We calculated the volume per atom, band gap on the k-point mesh and net spin moment per atom of 9 crystals that contain vanadium. The method was PBE+U, and the program was VASP. A gap below 0.1 eV counts as zero.

| crystal | structure | volume per atom (Å³) | gap on the k-point mesh (eV) | net moment per atom (μB) |
|---|---|---|---|---|
| NaVCoO4 | Cmcm | 12.4 | 2.64 | 0.0 |
| Na2VCuF6 | P2_1/c | 15.3 | 2.30 | 0.2 |
| V2CoP2O10 | P2_1/c | 11.8 | 1.61 | 0.3 |
| V2Mn2O7 | C2/m | 13.3 | 1.26 | 0.9 |
| K2Y2V3O10 | I4/mmm | 12.8 | 1.12 | 0.2 |
| VMn4O8 | C2/m | 11.2 | 0.80 | 1.3 |
| RbVAgF6 | Imma | 17.1 | 0.00 | 0.1 |
| Li3VNi3O8 | R-3m | 9.6 | 0.00 | 0.3 |
| TiVCoO4 | Imma | 11.2 | 0.00 | 0.0 |

Splitting the table helps here. The 3 crystals that contain cobalt average 0.1 μB in net spin moment per atom, and the rest average 0.5 μB. No clear trend links the volume per atom to the net spin moment per atom here.